Calculated values of band gap, ionisation energy and electron affinity for films that contain selenium

I computed the band gap, ionisation energy and electron affinity of 18 films that contain selenium at the WC level with GPAW, and the table below summarizes the values. Prior to these calculations, the crystal structures were relaxed with r2SCAN.

\begin{tabular}{lrrrrr}
\hline
crystal & crystal structure & film & band gap (eV) & ionisation energy (eV) & electron affinity (eV) \\
\hline
Ca2TeSe(11-20) & R3m & 9.5 Å & 2.4 & 5.162 & 2.76 \\
ZnHgSeS(11-20) & P3m1 & 8.1 Å & 1.4 & 5.864 & 4.47 \\
Sn3Te2Se(11-20) & P-3m1 & 4.4 Å & 1.0 & 4.612 & 3.59 \\
GeSnTeSe(11-20) & R3m & 4.2 Å & 0.9 & 4.769 & 3.88 \\
Zn4TeSe2S(100) & I-42m & 8.5 Å & 0.6 & 4.558 & 3.96 \\
GaTlSe2(100) & I4/mcm & 15.9 Å & 0.6 & 5.599 & 4.99 \\
In2AgAsSe2(100) & I-4m2 & 4.3 Å & 0.3 & 4.604 & 4.32 \\
PbSe(001) & rock salt & 9.2 Å & 0.8 & 4.455 & 3.67 \\
ZnCdTeSe(11-20) & R3m & 4.3 Å & 2.1 & 5.599 & 3.52 \\
Pb2SeS(100) & P4/nmm & 6.4 Å & 0.7 & 4.500 & 3.76 \\
Zn2BeSeS2(11-20) & P3m1 & 7.5 Å & 2.7 & 5.984 & 3.32 \\
MgZnSeS(11-20) & R3m & 4.0 Å & 3.2 & 6.369 & 3.19 \\
Cd2TeSe(100) & P4/nmm & 4.2 Å & 0.7 & 4.772 & 4.03 \\
ZnCd2SeS2(100) & I-4m2 & 8.1 Å & 1.5 & 5.738 & 4.27 \\
ZnCdSe2(11-20) & R3m & 8.3 Å & 1.6 & 5.758 & 4.17 \\
MgPbSe2(11-20) & R-3m & 4.1 Å & 2.2 & 5.301 & 3.09 \\
CdSe(10-10) & wurtzite & 11.4 Å & 1.1 & 5.697 & 4.59 \\
Tl3AsSe2S(010) & Cm & 14.4 Å & 1.0 & 4.484 & 3.48 \\
\hline
\end{tabular}

I obtain the largest band gap for MgZnSeS(11-20), with 3.2 eV, and the smallest for In2AgAsSe2(100), with 0.3 eV. Crystals with a higher ionisation energy tend to have a larger band gap as well, although the trend is not without exceptions. This does not hold for GaTlSe2(100) and Tl3AsSe2S(010). Although the ionisation energy of GaTlSe2(100) is higher (5.599 eV compared with 4.484 eV), its band gap of 0.6 eV is smaller than the 1.0 eV of Tl3AsSe2S(010). The comparison of ZnHgSeS(11-20) with Ca2TeSe(11-20) gives another exception. The ionisation energy of ZnHgSeS(11-20), 5.864 eV, is higher than the 5.162 eV of Ca2TeSe(11-20), whereas the band gap of ZnHgSeS(11-20), 1.4 eV, is smaller than the 2.4 eV of Ca2TeSe(11-20).